Crystals of space group R3m: formation energy and mean nearest-neighbour distance

This screening covers 20 crystals of space group R3m. For each crystal, the formation energy and mean nearest-neighbour distance were computed at the PBEsol level using VASP 6.6.1.

| crystal | formation energy (eV/atom) | mean nearest-neighbour distance (Å) |
|---|---|---|
| TiBiO3 | -2.11 | 2.040 |
| HfTi4V2N7 | -1.72 | 2.096 |
| LiMg2Co3O8 | -1.72 | 1.889 |
| LaLuBiSb | -1.02 | 3.094 |
| ZnCuO2 | -0.96 | 1.946 |
| Sc2Ni2SnTe | -0.85 | 2.583 |
| Zn5Se4S | -0.69 | 2.402 |
| GaTlSeS | -0.45 | 2.680 |
| Rb2K2ZnP2 | -0.36 | 2.856 |
| Ga4SbP3 | -0.27 | 2.382 |
| GaIn6As5P2 | -0.20 | 2.558 |
| TiNi9Mo2 | -0.19 | 2.487 |
| Al3B2As2P3 | -0.18 | 2.180 |
| GaB4As2N3 | -0.12 | 1.686 |
| Ge4Te3Se | -0.12 | 2.730 |
| In7Sb4P3 | -0.07 | 2.655 |
| Ga3In4Sb7 | -0.07 | 2.719 |
| Pt3Sn2IN | 0.02 | 2.230 |
| RuWC | 0.16 | 2.105 |
| GePb2C2 | 0.87 | 2.206 |

The data give no sign of a systematic connection between formation energy and mean nearest-neighbour distance.